**Calculated minimum direct gap, lattice parameter c and mean nearest-neighbour distance for crystals of space group R-3c that contain oxygen**

For 11 crystals of space group R-3c that contain oxygen I calculated the minimum direct gap, lattice parameter c and mean nearest-neighbour distance with WC, using SIESTA 5.4.2. The results are in the table below. Mean atomic masses are not from the calculations but from the formulas.

```
crystal	minimum direct gap (eV)	mean atomic mass (u)	c (Å)	mean nearest-neighbour distance (Å)
Al2O3	5.929	20.4	13.01	1.86
MgCO3	5.476	16.9	14.88	1.46
CaCO3	4.977	20.0	16.94	1.51
SrHfO3	4.093	62.8	14.04	2.16
YScO3	3.719	36.4	13.48	2.09
SrZrO3	3.676	45.4	14.12	2.18
ScGaO3	2.969	32.5	14.32	1.88
LiNbO3	2.542	29.6	13.60	1.99
ScBiO3	2.009	60.4	13.64	2.13
SrTiO3	1.922	36.7	13.48	2.09
Rh2O3	0.867	50.8	13.83	2.03
```

On the whole, mean nearest-neighbour distance rises with mean atomic mass in this table, with some exceptions. ScBiO3 does not fit the trend. Compared with SrZrO3, its mean atomic mass is higher (60.4 u against 45.4 u), while its mean nearest-neighbour distance is smaller (2.13 Å against 2.18 Å). The largest mean nearest-neighbour distance in the table belongs to SrZrO3 (2.18 Å), the smallest to MgCO3 (1.46 Å). Down the group there is no simple trend in mean nearest-neighbour distance: SrTiO3 2.09 Å, SrZrO3 2.18 Å, SrHfO3 2.16 Å.